## Crystals of space group P-3m1: densities of states near the Fermi level

This brief covers 8 crystals of space group P-3m1. Their densities of states near the Fermi level were calculated with vdW-DF-C09, run in SIESTA 5.4.2. The geometries used were relaxed with PBEsol in advance. Unlike the other columns, the mean atomic mass comes from the formula alone.

| crystal | mean atomic mass (u) | DOS within 0.2 eV of the Fermi level (states/eV per atom) |
|---|---|---|
| GaIn2Sb3 | 110.8 | 0.584 |
| AlIn2Sb3 | 103.7 | 0.576 |
| In2AuSb3 | 132.0 | 0.533 |
| In2BSb3 | 101.0 | 0.431 |
| HfNb2CN2 | 67.4 | 0.359 |
| Zr2HfN3 | 67.2 | 0.293 |
| Si3C | 24.1 | 0.208 |
| ZrCu2P2 | 56.1 | 0.141 |

Where the density of states near the Fermi level is higher, the mean atomic mass is mostly higher too. GaIn2Sb3 and In2AuSb3 run against this: GaIn2Sb3 has the higher density of states near the Fermi level (0.584 states/eV per atom against 0.533 states/eV per atom), yet its mean atomic mass is lower, 110.8 u against 132.0 u.